**Computed basal-plane Drude plasma energy, shear modulus and basal-plane product of resistivity and mean free path of crystals that contain silicon**

We consider 6 crystals that contain silicon. Their basal-plane Drude plasma energy, shear modulus and basal-plane product of resistivity and mean free path were computed in VASP at the PBEsol level and are listed below.

| crystal | basal-plane Drude plasma energy (eV) | shear modulus (GPa) | basal-plane product of resistivity and mean free path (×10⁻¹⁶ Ω m²) |
|---|---|---|---|
| W2Si3Ge (P4mm) | 2.612 | 184.6 | 50.207 |
| Ti3MoSi2 (P-3m1) | 3.075 | 53.3 | 14.421 |
| LaZnSi (P6_3/mmc) | 3.808 | 61.4 | 14.215 |
| ZrTaSi2 (R-3m) | 4.436 | 58.6 | 12.640 |
| TaSiGe (P4/nmm) | 5.902 | 115.6 | 12.312 |
| TaSi2 (I4/mmm) | 5.998 | 148.4 | 11.801 |

The shear modulus spans a range from 53.3 GPa for Ti3MoSi2 to 184.6 GPa for W2Si3Ge. The table gives no sign of a clear link between the shear modulus and the basal-plane Drude plasma energy.